### Maximum atomic spin moment and layer spacing for a set of sheets that contain iron

For 18 sheets that contain iron, the maximum atomic spin moment and layer spacing were computed with rev-vdW-DF2, using VASP. The results are given in the table.

```
crystal                                form  max. spin moment of an atom (μB)  layer spacing (Å)
FeBiSbTe4                          2 layers                              3.07              13.59
FeBi2Se4                           2 layers                              3.27              12.81
Ga2FeS4                            2 layers                              3.23              12.25
AlFeCl2O2                          2 layers                              3.43               7.84
FeClO                              2 layers                              3.36               7.83
FeI2                    parallel, I over Fe                              3.36               6.77
FeTe                               2 layers                              1.99               6.55
MnFeTe2                            2 layers                              2.18               6.46
FeBr2      turned 180°, Br over a deeper Br                              3.45               6.26
Fe2AsI                             2 layers                              2.36               6.17
Fe2AsCl                            3 layers                              2.29               6.03
FeC2S2N2                           2 layers                              3.37               6.00
FeCl2         parallel, Cl over a deeper Cl                              3.50               5.89
MnFeCl4                            2 layers                              4.41               5.86
Fe2PBr                             3 layers                              2.27               5.81
FeNiCl4                            2 layers                              3.54               5.78
MnFeSe2                            4 layers                              1.54               5.74
Fe2PCl                             2 layers                              2.15               5.68
```

The layer spacing is largest for FeBiSbTe4 (13.59 Å) and smallest for Fe2PCl (5.68 Å). Knowing the maximum atomic spin moment of a crystal in this table tells you little about its layer spacing.